Below you will find 10 crystals of space group C2. Their band gaps were computed with HSEsol in the unnamed plane-wave code. The geometries come from an earlier relaxation with PBEsol. The mean atomic mass does not come out of the calculations but follows from the chemical formula.

```
crystal,mean atomic mass (u),band gap (eV)
Si2CO6,18.2,8.1
YAlSi2O7,25.8,6.6
LiAsP3HO10,21.0,5.9
Ge2CO6,28.1,5.6
Si3Ge3N8,29.6,4.4
Sn2CO6,38.4,3.0
Zn5Se2S3,58.1,2.9
AlGa2In3P6,58.1,2.0
Si5Ge7,54.1,1.0
Nb4As3P,78.4,0.0
```

Si2CO6 comes out on top in band gap, at 8.1 eV, while Nb4As3P sits at the bottom with 0.0 eV. Crystals with a larger band gap tend to have a lower mean atomic mass, though not in every case. The tendency does not hold for Zn5Se2S3 and Si5Ge7. The band gap of Zn5Se2S3 is 2.9 eV and that of Si5Ge7 is 1.0 eV, but the mean atomic mass of Zn5Se2S3 (58.1 u) is higher than that of Si5Ge7 (54.1 u).